**Crystals of space group R-3m that contain chlorine: density and effective hole mass**

Using VASP with LDA, the density and effective hole mass of 7 crystals of space group R-3m that contain chlorine were calculated, and they are listed in the following table.

| crystal | density (g/cm³) | hole mass (mₑ) |
|---|---|---|
| Li5Br2Cl3 | 2.992 | 0.82 |
| LiICl2 | 2.956 | 1.17 |
| NaICl2 | 3.360 | 1.31 |
| K2BrCl | 2.657 | 1.37 |
| Cs2ICl | 3.989 | 1.46 |
| Cs2LiLuCl6 | 4.230 | 1.72 |
| KTlTeCl6 | 4.163 | 1.96 |

Cs2LiLuCl6 has the highest density in the table, 4.230 g/cm³, and K2BrCl has the lowest, 2.657 g/cm³. Crystals with a higher density mostly have a larger effective hole mass as well. Compared with K2BrCl, Li5Br2Cl3 has a higher density (2.992 g/cm³ against 2.657 g/cm³) but a smaller effective hole mass (0.82 mₑ against 1.37 mₑ), which runs against the trend.